Calculated shear modulus and formation energy of crystals that contain zinc

What follows is a table of shear modulus and formation energy for 19 crystals that contain zinc, computed with SevenNet at the SevenNet-0 level. The column with the mean atomic mass is taken from the formula of each crystal rather than from the calculations.

```
crystal              shear modulus (GPa)  formation energy (eV/atom)  mean atomic mass (u)
Zn5Te4Se (R3m)                     16.49                     -0.5258                 91.63
Zn2Cd2SeS3 (P3m1)                  17.36                     -0.6765                 66.34
ZnHgSn2O6 (R3)                     17.55                     -1.3078                 59.94
MgZn2Se3 (Pmm2)                    20.29                     -0.8899                 65.33
MgZn3Se4 (P3m1)                    20.76                     -0.8462                 67.04
Mg3Zn2CdS6 (Pm)                    22.95                     -1.0706                 42.37
Ca3ZnSe4 (Pm-3m)                   25.21                     -1.5674                 62.69
Zn3HgO4 (P3m1)                     25.38                     -1.1151                 57.59
Zn4CdS5 (I-4m2)                    27.07                     -0.7685                 53.42
MgZn2CdO4 (Ima2)                   28.83                     -1.6122                 41.43
MgZn2Cd2O5 (Cm)                    30.64                     -1.5150                 45.99
Mg2Zn2CdO5 (Cm)                    36.81                     -1.8435                 37.18
ZnPdPb2O6 (R3)                     37.17                     -0.8678                 68.22
Mg3Zn2CdO6 (Pm)                    38.55                     -1.9652                 34.34
ZnCdSnO4 (Pmma)                    42.64                     -1.4483                 51.50
Ti2ZnCdO6 (R3)                     43.92                     -2.3560                 36.95
MgZr4ZnO10 (Amm2)                  49.25                     -3.0065                 38.41
Mg2Zn2SiSnO8 (C2/m)                55.45                     -2.0699                 32.44
HfZn2GeO6 (R3)                     81.29                     -2.0971                 47.79
```

As a rule, though not without exceptions, the crystals whose formation energy is higher are those whose shear modulus is lower. One departure from this trend is Zn4CdS5: its formation energy of -0.7685 eV/atom is higher than that of ZnHgSn2O6 (-1.3078 eV/atom), yet its shear modulus, 27.07 GPa, is higher than the 17.55 GPa of ZnHgSn2O6. The shear modulus ranges from 16.49 GPa for Zn5Te4Se up to 81.29 GPa for HfZn2GeO6.